I calculated density, formation energy and lattice parameter a for 7 crystals of space group Cmmm that contain gold with PET-OMAD-S, using UPET. The results are collected in the table below. I did not calculate the mean atomic mass. It is taken from the formula of each crystal.

```
crystal,mean atomic mass (u),density (g/cm³),formation energy (eV/atom),a (Å)
AuPt3,196,21.0,0.039,5.6068
Au7Pd,186,18.6,-0.037,5.7386
CdAuGe8,89,7.2,0.145,5.2364
Cu2AuPdSn2,111,10.9,-0.204,5.5678
AuRh3,126,14.7,0.158,5.4459
MgAu3,154,15.2,-0.397,5.7491
AuPd3,129,14.2,-0.041,5.5504
```

Sorting by mean atomic mass shows a tendency: the crystals with a higher mean atomic mass mostly have a larger lattice parameter a. AuPt3 and MgAu3 are an exception. AuPt3 has the higher mean atomic mass (196 u against 154 u). Yet its lattice parameter a is smaller, at 5.6068 Å against 5.7491 Å.